**The effective electron mass, minimum direct gap and mean nearest-neighbour distance of crystals that contain yttrium**

What follows is a table of 15 crystals that contain yttrium. The effective electron mass, minimum direct gap and mean nearest-neighbour distance given for each were calculated in CP2K with LDA.

| crystal | structure | electron mass (mₑ) | minimum direct gap (eV) | mean nearest-neighbour distance (Å) |
|---|---|---|---|---|
| YVO4 | I4_1/amd | 1.036 | 2.85 | 1.79 |
| LaYScAlO6 | R3 | 0.814 | 4.39 | 2.00 |
| YAlO3 | I4/mcm | 0.601 | 3.58 | 1.94 |
| Y2AlGaN4 | Pmm2 | 0.579 | 1.43 | 2.01 |
| YScGa2N4 | R-3m | 0.432 | 1.78 | 2.19 |
| YAl2GaN4 | C2/m | 0.428 | 1.88 | 2.04 |
| Y2MgP2Br2 | R3m | 0.337 | 1.08 | 2.60 |
| KYMgN2 | P-4m2 | 0.321 | 1.65 | 2.38 |
| YGa2InO6 | R3 | 0.285 | 2.68 | 2.03 |
| Y2Ga5N7 | R-3m | 0.261 | 1.04 | 2.17 |
| Y2Al2GaN5 | R3m | 0.242 | 2.25 | 1.96 |
| Y2Sc5InN8 | C222 | 0.210 | 0.32 | 2.22 |
| Y2CdS4 | spinel | 0.201 | 0.83 | 2.57 |
| YGa5N6 | P3m1 | 0.185 | 1.72 | 1.96 |
| YAl2Ga2InSb6 | Cm | 0.069 | 0.36 | 2.66 |

As a broad tendency, the crystals with the larger minimum direct gap are also those with the larger effective electron mass, but the tendency admits exceptions. Compare YGa2InO6 with Y2AlGaN4. The minimum direct gap is 2.68 eV for YGa2InO6 and 1.43 eV for Y2AlGaN4, so that of YGa2InO6 is larger. Even so, the effective electron mass of YGa2InO6, 0.285 mₑ, is smaller than that of Y2AlGaN4, 0.579 mₑ.